### Calculated density and volume per atom of crystals of space group P4_2/mmc

We calculate the density and volume per atom of 16 crystals of space group P4_2/mmc with PBE, using the unnamed plane-wave code, and collect the results in the table below. The column with the mean atomic mass follows from the formula and does not depend on the calculations.

\begin{tabular}{lrrr}
\hline
crystal & mean atomic mass (u) & density (g/cm³) & volume per atom (Å³) \\
\hline
LiO & 11.5 & 1.8 & 10.702 \\
NaO & 19.5 & 2.0 & 16.577 \\
LiTiPbH6 & 29.8 & 4.3 & 11.540 \\
LiCuS & 34.2 & 3.9 & 14.617 \\
FeO & 35.9 & 5.9 & 10.156 \\
SrLiN & 36.2 & 3.3 & 18.217 \\
NiO & 37.3 & 6.2 & 10.028 \\
CuO & 39.8 & 5.9 & 11.198 \\
BaSrTiRuO6 & 47.0 & 6.2 & 12.596 \\
LaNbAlPbO6 & 56.2 & 7.5 & 12.405 \\
AgO & 61.9 & 6.8 & 15.086 \\
CdO & 64.2 & 6.4 & 16.653 \\
ZrCoAs & 75.0 & 7.2 & 17.407 \\
LiPbN & 76.0 & 7.3 & 17.318 \\
Ni2AuSn & 108.3 & 12.0 & 15.014 \\
CsRbHgPdI6 & 128.7 & 4.8 & 44.637 \\
\hline
\end{tabular}

As the density rises, the mean atomic mass tends to rise too. Compare LaNbAlPbO6 and CsRbHgPdI6: the density is 7.5 g/cm³ for LaNbAlPbO6 and 4.8 g/cm³ for CsRbHgPdI6, while the mean atomic mass is 56.2 u and 128.7 u. So LaNbAlPbO6 has the higher density but a lower mean atomic mass. The larger volume per atom of CsRbHgPdI6 explains why it is less dense than LaNbAlPbO6 despite its heavier atoms. Each atom of CsRbHgPdI6 occupies 44.637 Å³, compared with 12.405 Å³ in LaNbAlPbO6.